### Computed longitudinal speed of sound, elastic constant C12 and elastic constant C33 for crystals of space group P3m1

For 13 crystals of space group P3m1, the longitudinal speed of sound, elastic constant C12 and elastic constant C33 were calculated with MACE-MPA-0. The calculations were performed with MACE 0.3.16, and the results are collected in the table.

| crystal | longitudinal speed of sound (km/s) | C12 (GPa) | C33 (GPa) |
|---|---|---|---|
| SiSn3Pb2 | 2.82 | 29.12 | 54.51 |
| ZnHgS2 | 3.80 | 44.49 | 110.32 |
| Ta4GeSnC4 | 3.96 | 134.11 | 185.87 |
| InBAsN | 4.35 | 37.72 | 153.62 |
| HfWCN | 4.76 | 111.83 | 488.53 |
| Al3InAs2N2 | 5.42 | 74.27 | 165.50 |
| Al7Co4Cu3 | 5.93 | 94.83 | 247.46 |
| Ta2VMoC2 | 6.18 | 180.02 | 477.03 |
| TaVCN | 6.29 | 184.92 | 542.48 |
| ZnSiCS | 6.69 | 65.21 | 250.21 |
| Si3Ge | 6.93 | 55.07 | 189.49 |
| TiVCrN3 | 8.02 | 162.33 | 380.72 |
| B2PN | 10.07 | 108.86 | 483.91 |

With 10.07 km/s, B2PN has the highest longitudinal speed of sound of all crystals in the table, whereas the longitudinal speed of sound of SiSn3Pb2 is lowest, at 2.82 km/s. In general, a higher elastic constant C33 is accompanied by a higher longitudinal speed of sound. One deviation from the trend is found when HfWCN is compared with Si3Ge: with a higher elastic constant C33 (488.53 GPa against 189.49 GPa), HfWCN nevertheless has a longitudinal speed of sound that is lower (4.76 km/s against 6.93 km/s). The elastic constant C33 of HfWCN is 488.53 GPa, close to the 483.91 GPa of B2PN, whereas the longitudinal speed of sound is 4.76 km/s for HfWCN and 10.07 km/s for B2PN.